### Results for crystals of space group P-4m2 that contain phosphorus: band gaps

The table lists the band gaps of 9 crystals of space group P-4m2 that contain phosphorus, calculated with LAK in VASP. Before these calculations, all structures had been relaxed with PBE. Mean atomic mass is derived from the formula, not from the calculations.

| crystal | mean atomic mass (u) | band gap (eV) |
|---|---|---|
| Ga4BiP3 | 72.6 | 0.343 |
| In2SbP | 95.6 | 0.256 |
| Al2AsP | 40.0 | 1.997 |
| GaInP2 | 61.6 | 1.687 |
| InBP2 | 46.9 | 0.804 |
| Hg2PbP2 | 134.1 | 0.000 |
| GaIn3As2P2 | 78.2 | 0.861 |
| Zn2HgSn3P6 | 72.8 | 0.682 |
| AlIn5P6 | 65.6 | 1.733 |

Al2AsP has the largest band gap in the table, 1.997 eV, and Hg2PbP2 the smallest, 0.000 eV. Sorting by band gap shows a tendency: a larger band gap is usually paired with a lower mean atomic mass. The tendency does not hold for GaIn3As2P2 and Ga4BiP3. Although GaIn3As2P2 has the larger band gap, 0.861 eV against 0.343 eV, its mean atomic mass of 78.2 u is higher than the 72.6 u of Ga4BiP3.